For 8 sheets that contain magnesium we calculated the ionisation energy, electron affinity and band gap with PBE, using the unnamed plane-wave code. The results are collected in the table below.

```
crystal     ionisation energy (eV)  electron affinity (eV)  band gap (eV)
MgSbSe3                        6.0                    4.89           1.12
MgSbS3                         6.4                    4.88           1.49
MgSnP2S6                       5.8                    3.89           1.92
MgAu2SiS4                      5.4                    3.45           1.96
MgSn2O3                        4.8                    2.61           2.15
MgMnZn2Cl8                     6.4                    4.25           2.15
MgZnCl4                        8.0                    3.47           4.49
MgCl2                          8.3                    2.31           5.98
```

The table shows an inverse tendency between electron affinity and band gap. A larger electron affinity mostly comes with a smaller band gap. When MgMnZn2Cl8 and MgAu2SiS4 are compared, the tendency is reversed: MgMnZn2Cl8 has the larger electron affinity, 4.25 eV against 3.45 eV, yet its band gap is larger, 2.15 eV against 1.96 eV. With almost equal electron affinity, 3.45 eV for MgAu2SiS4 and 3.47 eV for MgZnCl4, the two crystals still differ clearly in band gap, at 1.96 eV and 4.49 eV. The largest band gap in the table belongs to MgCl2, and the smallest band gap belongs to MgSbSe3.